Crystals with the Heusler structure: lattice parameter a, elastic constant C44 and minimum optical phonon frequency

MACE-MPA-0 calculations in MACE gave the lattice parameter a, elastic constant C44 and minimum optical phonon frequency listed here for 9 crystals with the Heusler structure.

| crystal | a (Å) | C44 (GPa) | min. optical phonon at Γ (cm⁻¹) |
|---|---|---|---|
| Ac2ZnSn | 8.05 | 16.32 | 71.65 |
| TiTaMo2 | 6.42 | 24.37 | 154.41 |
| LiGa2Ag | 6.46 | 28.54 | 104.50 |
| Lu2MgGa | 7.18 | 43.33 | 75.67 |
| AgPd2Sn | 6.51 | 46.76 | 102.35 |
| AlCoAg2 | 6.24 | 85.23 | 120.11 |
| FePd2Pt | 6.24 | 93.89 | 114.44 |
| FeNi2Ir | 5.84 | 110.59 | 126.67 |
| MnInCo2 | 6.02 | 113.64 | 188.25 |

The minimum optical phonon frequency is highest for MnInCo2, at 188.25 cm⁻¹, and lowest for Ac2ZnSn, at 71.65 cm⁻¹. Broadly, lattice parameter a and minimum optical phonon frequency run opposite, so a larger lattice parameter a usually means a lower minimum optical phonon frequency. The trend fails for TiTaMo2 against AlCoAg2. With the larger lattice parameter a (6.42 Å against 6.24 Å), TiTaMo2 has the higher minimum optical phonon frequency (154.41 cm⁻¹ against 120.11 cm⁻¹). The lattice parameter a hardly separates TiTaMo2 (6.42 Å) from LiGa2Ag (6.46 Å), but the minimum optical phonon frequency does: 154.41 cm⁻¹ against 104.50 cm⁻¹.